Films that contain boron, with calculated mean nearest-neighbour distance and minimum direct gap

The table below lists mean nearest-neighbour distance and minimum direct gap for 6 films that contain boron, calculated with HSE06 in VASP 6.6.1.

| crystal | crystal structure | film | mean nearest-neighbour distance (Å) | minimum direct gap (eV) |
|---|---|---|---|---|
| AlBN2(11-20) | R3m | 7.1 Å | 1.59 | 3.56 |
| GaBN2(11-20) | P3m1 | 7.2 Å | 1.60 | 3.33 |
| AlBPN(11-20) | P3m1 | 9.5 Å | 1.71 | 2.45 |
| Mg3BN3(110) | P4/mmm | 4.4 Å | 1.74 | 2.39 |
| ScBN2(11-20) | P3m1 | 9.1 Å | 1.60 | 1.77 |
| Al2BAs3(010) | Imm2 | 11.4 Å | 2.22 | 1.56 |

The largest minimum direct gap in the table is that of AlBN2(11-20), at 3.56 eV, and the smallest is that of Al2BAs3(010), at 1.56 eV. The data indicate that a smaller mean nearest-neighbour distance is usually found alongside a larger minimum direct gap. Compared with ScBN2(11-20), AlBPN(11-20) has a larger minimum direct gap, 2.45 eV against 1.77 eV. Its mean nearest-neighbour distance, however, is larger: 1.71 Å against 1.60 Å.